Calculated values (PET-OMat-S, UPET 0.3.1) of the defect formation energy, maximum shift of a host atom and outward shift of the neighbours are tabulated for 9 point defects in crystals that contain nickel.

| crystal | crystal structure | defect | defect formation energy (eV) | max. shift of a host atom (Å) | mean outward shift of neighbours (Å) |
|---|---|---|---|---|---|
| YNiSb | half-Heusler | Ni-on-Sb antisite, cell of 24 atoms | 3.5 | 0.07 | 0.06 |
| Ti2AlNi2P | R3m | Ti vacancy (10-fold site), cell of 23 atoms | 3.3 | 0.27 | -0.02 |
| Fe6NiPt | Fm-3m | Pt vacancy, cell of 31 atoms | 2.5 | 0.08 | -0.08 |
| MgNi3C | Pm-3m | Ni-on-Mg antisite, cell of 35 atoms | 1.8 | 0.09 | -0.08 |
| CoNiCu | I4mm | Ni vacancy, cell of 26 atoms | 1.6 | 0.06 | -0.03 |
| VNi2 | Immm | V-on-Ni antisite, cell of 27 atoms | 1.5 | 0.15 | 0.02 |
| HfAlNi | P-62m | Ni vacancy (6-fold site), cell of 26 atoms | 1.5 | 0.24 | -0.17 |
| Al3FeCo2Ni2 | I4mm | Co-on-Al antisite (site 1 of 3), cell of 32 atoms | 1.5 | 0.06 | -0.01 |
| FeCoNiPt | P4/mmm | Ni-on-Pt antisite, cell of 32 atoms | 0.2 | 0.06 | -0.04 |

The outward shift of the neighbours does not follow the defect formation energy in any clear way here. The outward shift of the neighbours of the Ni-on-Sb antisite in YNiSb, 0.06 Å, is the largest outward shift of the neighbours in the table. At the other end stands the Ni vacancy in HfAlNi with -0.17 Å.

All defects were taken as neutral. Their energies refer to atoms exchanged with the pure elements.